**Crystals that contain oxygen and their volume per atom, longitudinal speed of sound and band gap**

Calculated values of volume per atom, longitudinal speed of sound and band gap are reported here for 8 crystals that contain oxygen. They were obtained with the unnamed plane-wave code at the PBE+U level.

| crystal | structure | volume per atom (Å³) | longitudinal speed of sound (km/s) | band gap (eV) |
|---|---|---|---|---|
| Zn2AlGa2InO8 | C2/m | 11.15 | 6.7 | 2.1 |
| HfGeO4 | Cmmm | 11.33 | 6.7 | 1.5 |
| ScGaCu2O4 | P-3m1 | 12.31 | 6.2 | 1.5 |
| SrCeO3 | P3m1 | 15.72 | 4.9 | 2.2 |
| La2SnPbO6 | R-3 | 16.57 | 4.4 | 2.6 |
| SiGeO4 | F-43m | 19.24 | 8.7 | 4.0 |
| TiSiO4 | F-43m | 21.01 | 8.9 | 4.1 |
| HfGeO4 | F-43m | 25.84 | 5.9 | 4.5 |

The longitudinal speed of sound ranges from 4.4 km/s for La2SnPbO6 to 8.9 km/s for TiSiO4. For the crystals considered here, knowing the band gap gives little indication of the longitudinal speed of sound.